The table lists the formation energy and mean nearest-neighbour distance of 9 crystals that contain tungsten, calculated with PBEsol in VASP.

| crystal | structure | formation energy (eV/atom) | mean nearest-neighbour distance (Å) |
|---|---|---|---|
| WP | rock salt | 0.343 | 2.46 |
| TaWGe | P4/nmm | −0.067 | 2.63 |
| TaVW2O8 | Cmm2 | −2.303 | 1.95 |
| Co2W | P6_3/mmc | −0.052 | 2.42 |
| ZrHf4W3C8 | Cm | −0.617 | 2.21 |
| WSiSe5 | I4mm | 0.341 | 2.41 |
| TiW2MoSi8 | Cmmm | −0.519 | 2.61 |
| CrW2MoN4 | P-6m2 | −0.580 | 2.12 |
| CoWSi | Pnma | −0.460 | 2.34 |

TaWGe has the largest mean nearest-neighbour distance in the table (2.63 Å), and TaVW2O8 has the smallest mean nearest-neighbour distance (1.95 Å). A higher formation energy mostly goes with a larger mean nearest-neighbour distance in this table. One case against the trend: for WSiSe5 the formation energy is 0.341 eV/atom and the mean nearest-neighbour distance is 2.41 Å, for TiW2MoSi8 the formation energy is −0.519 eV/atom and the mean nearest-neighbour distance is 2.61 Å. The higher formation energy here comes with the smaller mean nearest-neighbour distance.